## Mean nearest-neighbour distance, elastic constant C11, elastic constant C33 and elastic constant C13 of selected crystals that contain niobium

All values below are calculated results, not measurements: mean nearest-neighbour distance, elastic constant C11, elastic constant C33 and elastic constant C13 of 13 crystals that contain niobium, obtained with SevenNet-0 using SevenNet 0.13.0.

| crystal | structure | mean nearest-neighbour distance (Å) | C11 (GPa) | C33 (GPa) | C13 (GPa) |
|---|---|---|---|---|---|
| NaNb2AgO6 | R3 | 2.0162 | 174.0 | 162.29 | 70.5 |
| Hf2Nb2C3 | I4/mmm | 2.2367 | 467.6 | 374.85 | 128.8 |
| NbN | WC type | 2.2468 | 472.8 | 742.70 | 196.1 |
| Ta3NbCr2C6 | P3 | 2.0497 | 269.1 | 380.60 | 168.7 |
| La2NbVO8 | I-4 | 1.9332 | 169.0 | 146.00 | 79.4 |
| K2NbVO6 | P4/mmm | 2.1121 | 337.4 | 364.87 | 87.4 |
| Nb4BP2C | P-3m1 | 2.3516 | 270.2 | 316.49 | 162.7 |
| TaNb2P3 | P-3m1 | 2.5313 | 189.4 | 193.15 | 169.5 |
| TiNbAl2 | I-4m2 | 2.7442 | 152.4 | 181.54 | 101.6 |
| TiNb2Co8W | P3m1 | 2.4708 | 302.6 | 295.48 | 165.0 |
| Nb4CN3 | P-3m1 | 2.2039 | 380.9 | 480.40 | 235.6 |
| Ba2TiNbS6 | P-3m1 | 2.6566 | 67.5 | 94.87 | 21.8 |
| Li2TaNbO6 | R-3 | 2.0058 | 227.1 | 234.95 | 89.3 |

The largest mean nearest-neighbour distance in the table belongs to TiNbAl2 (2.7442 Å), the smallest to La2NbVO8 (1.9332 Å). Knowing the elastic constant C13 of a crystal here tells you little about its mean nearest-neighbour distance. The elastic constant C13 of Ta3NbCr2C6 (168.7 GPa) is close to that of TaNb2P3 (169.5 GPa). Their mean nearest-neighbour distance values, 2.0497 Å and 2.5313 Å, are not.

Calculations of this kind don't show whether all of these crystals can be made. Some of them exist only on paper.